Calculated Debye temperature and shear modulus of crystals of space group C2/m

Calculations with PET-MAD-S 1.6 in UPET provided the Debye temperature and shear modulus of 12 crystals of space group C2/m, which are summarized in the table below.

| crystal | elastic Debye temperature (K) | shear modulus (GPa) |
|---|---|---|
| SnBiSbTe4 | 138.98 | 12 |
| Zn2Pb3Te4Se | 153.56 | 15 |
| Hf3As4 | 308.75 | 63 |
| V2Cd2O7 | 346.37 | 29 |
| Cd2As2O7 | 370.08 | 38 |
| TiTa3C2 | 423.08 | 116 |
| Ta3NbC4 | 487.59 | 138 |
| W3Si4Ge2 | 523.41 | 159 |
| YScInN3 | 596.76 | 112 |
| W2MoSi6 | 613.96 | 175 |
| Ti2Nb3N5 | 645.20 | 128 |
| Y2Sc3N5 | 738.86 | 139 |

Of all entries, SnBiSbTe4 shows the lowest shear modulus, 12 GPa, and W2MoSi6 the highest, 175 GPa. There is a general tendency for the shear modulus to be higher in crystals whose Debye temperature is higher.

An exception is found in Ti2Nb3N5 and W3Si4Ge2. The Debye temperature is 645.20 K for Ti2Nb3N5 and 523.41 K for W3Si4Ge2, so Ti2Nb3N5 has the higher Debye temperature, while its shear modulus, 128 GPa, is lower than that of W3Si4Ge2, 159 GPa. The same kind of deviation is seen between YScInN3 and Ta3NbC4. The Debye temperature of YScInN3 is higher than that of Ta3NbC4 (596.76 K and 487.59 K), and yet the shear modulus of YScInN3 is lower, at 112 GPa against 138 GPa.